Electron affinity, minimum direct gap and ionisation energy of films that contain magnesium

The table summarizes the electron affinity, minimum direct gap and ionisation energy computed for 20 films that contain magnesium, using the PBE method as implemented in CP2K. All calculations were carried out on structures previously relaxed with PBEsol.

```
crystal,crystal structure,film,electron affinity (eV),minimum direct gap (eV),ionisation energy (eV)
Mg2Pt3O8(0001),R-3m,14.5 Å,5.285,1.365,6.6
Mg3ZnO4(11-20),R-3m,4.5 Å,3.742,0.631,4.3
Mg3NiC4(010),Immm,4.3 Å,3.436,0.675,4.1
Mg2CdO3(010),Immm,8.9 Å,3.061,1.893,4.9
MgAlInO4(11-20),R3m,6.6 Å,4.039,2.046,6.0
Mg2SnS3(010),Immm,13.7 Å,3.404,1.213,4.5
MgSiO3(100),Pnma,7.4 Å,3.174,3.442,6.6
Li3Mg4CuN4(101),–,"12 Å, Cu at the surface",2.239,1.254,3.5
La2MgTiO6(11-20),R-3,5.6 Å,2.300,3.563,5.8
Mg2Si(111),antifluorite,18.3 Å,2.618,1.463,3.2
Mg5Se2S3(010),Cm,4.1 Å,3.260,3.397,6.7
MgSiN2(11-20),P3m1,6.2 Å,3.125,1.932,5.1
Mg3Cd2O5(010),Immm,4.4 Å,3.413,1.734,5.1
MgZn2Te2Se(010),Imm2,6.4 Å,3.697,1.499,5.2
MgGeN2(11-20),P3m1,8.0 Å,4.233,0.756,5.0
Mg2AsI(11-20),P3m1,8.2 Å,3.643,1.332,4.9
Mg5Zn5Se6O4(11-20),–,"10 Å, O at the surface",3.607,1.780,5.4
MgS(001),–,"10 Å, Mg at the surface",3.097,3.268,5.9
MgZnSe2(11-20),–,"10 Å, Se at the surface",3.598,2.323,5.9
Mg2P2O7(110),C2/m,15.0 Å,2.336,4.987,7.3
```

As a general tendency, crystals whose ionisation energy is higher also have a larger minimum direct gap. One counterexample is found in Mg2Pt3O8(0001), whose ionisation energy is higher than that of MgSiN2(11-20) (6.6 eV against 5.1 eV) while its minimum direct gap is smaller (1.365 eV against 1.932 eV).